Calculated mean nearest-neighbour distance and density of crystals that contain oxygen

Using UPET with PET-OMat-S, the mean nearest-neighbour distance and density were calculated for 10 crystals that contain oxygen, and the results are gathered in the table. Note on the columns: the mean atomic mass is derived from the formula, not from the calculations.

```
crystal     structure  mean atomic mass (u)  mean nearest-neighbour distance (Å)  density (g/cm³)
GeO2           C222_1                    35                               1.7522             3.42
YVO3             Pnma                    38                               2.0829             5.35
YTiAl2O6        P-3m1                    29                               1.9415             4.31
TiO2         I4_1/amd                    27                               1.9495             3.77
Li2NbZnO4       P-6m2                    30                               1.9677             4.26
Fe2PO5       I4_1/amd                    28                               1.7445             4.03
CsLaTaFeO6      F-43m                    60                               2.1897             7.42
Li2TaNbO6       Fm-3m                    38                               2.1474             5.08
MgZnO2         P4/mmm                    30                               2.1449             5.08
Ag2O        CdI2 type                    77                               2.3393             8.75
```

Of all entries, Ag2O shows the largest mean nearest-neighbour distance, 2.3393 Å, and Fe2PO5 the smallest, 1.7445 Å. Looking down the table, the crystals with a larger mean nearest-neighbour distance mostly show a higher density as well. Li2TaNbO6 does not fit this tendency: its mean nearest-neighbour distance is larger than that of YVO3 (2.1474 Å against 2.0829 Å), yet its density is lower (5.08 g/cm³ against 5.35 g/cm³). Not all of these crystals need be possible to make, and calculations of this kind cannot settle the question. Some exist only on paper.